# Minimum direct gap and formation energy in crystals that contain magnesium, calculated values

Below are 9 crystals that contain magnesium. The columns give their minimum direct gap and formation energy. These values come from r2SCAN calculations in VASP. Unlike the other values, the mean atomic mass is not computed. It comes from the formula alone.

| crystal | structure | mean atomic mass (u) | minimum direct gap (eV) | formation energy (eV/atom) |
|---|---|---|---|---|
| MgSiN2 | P-6m2 | 20 | 1.20 | 0.385 |
| MgZn2Te3 | Imm2 | 90 | 2.12 | −0.718 |
| Mg2SiSnN4 | C2 | 31 | 2.81 | −0.929 |
| MgZn2Se3 | P3m1 | 65 | 2.11 | −1.041 |
| MgZn2Se3 | Imm2 | 65 | 2.30 | −1.044 |
| MgCO3 | R-3c | 17 | 6.31 | −2.250 |
| Mg2ZnO3 | P6_3/mmc | 27 | 3.12 | −2.519 |
| Mg6CdO7 | I4/mmm | 26 | 3.72 | −2.713 |
| La2MgHfO6 | R-3 | 58 | 5.09 | −3.710 |

The formation energy mostly falls as the minimum direct gap grows. A few crystals may break this pattern. Compare MgCO3 with Mg6CdO7. The minimum direct gap is larger for MgCO3, at 6.31 eV against 3.72 eV. The formation energy of MgCO3, −2.250 eV/atom, is nevertheless higher than that of Mg6CdO7, −2.713 eV/atom. MgCO3 has the largest minimum direct gap in the table, at 6.31 eV. MgSiN2 has the smallest, at 1.20 eV.